Using UPET and PET-MAD-S 1.6, we determined the mean nearest-neighbour distance and surface energy of 11 films with (001) faces. The table summarizes these results.

| crystal | crystal structure | film | mean nearest-neighbour distance (Å) | surface energy (J/m²) |
|---|---|---|---|---|
| SnSe(001) | rock salt | 11.9 Å | 2.72 | 0.116 |
| KSbSe2(001) | P2/c | 18.8 Å | 2.74 | 0.153 |
| SrTe2(001) | Pa-3 | 4.0 Å | 2.94 | 0.295 |
| TiCu4S4(001) | I-42m | 21.4 Å | 2.30 | 0.298 |
| In(001) | bcc | 7.4 Å | 3.20 | 0.427 |
| Sr2CuO3(001) | Immm | 6.3 Å | 2.14 | 0.669 |
| Ir2SbAsS2(001) | P2_1 | 11.8 Å | 2.37 | 1.260 |
| Ti3CN2(001) | I4/mmm | 19.1 Å | 2.10 | 1.334 |
| ScN(001) | rock salt | 13.5 Å | 2.20 | 1.470 |
| LuN(001) | rock salt | 14.3 Å | 2.31 | 1.528 |
| Sc2AlN3(001) | Immm | 18.5 Å | 2.09 | 3.018 |

The mean nearest-neighbour distance ranged from 2.09 Å for Sc2AlN3(001) to 3.20 Å for In(001). The data showed a general tendency for the surface energy to be lower where the mean nearest-neighbour distance was larger. One deviation concerned In(001) and SnSe(001). Although In(001) had the larger mean nearest-neighbour distance, with 3.20 Å against 2.72 Å, its surface energy (0.427 J/m²) was higher than that of SnSe(001) (0.116 J/m²). The surface energy of Ti3CN2(001) (1.334 J/m²) and that of Sc2AlN3(001) (3.018 J/m²) differed clearly, although their mean nearest-neighbour distance was nearly the same, at 2.10 Å and 2.09 Å.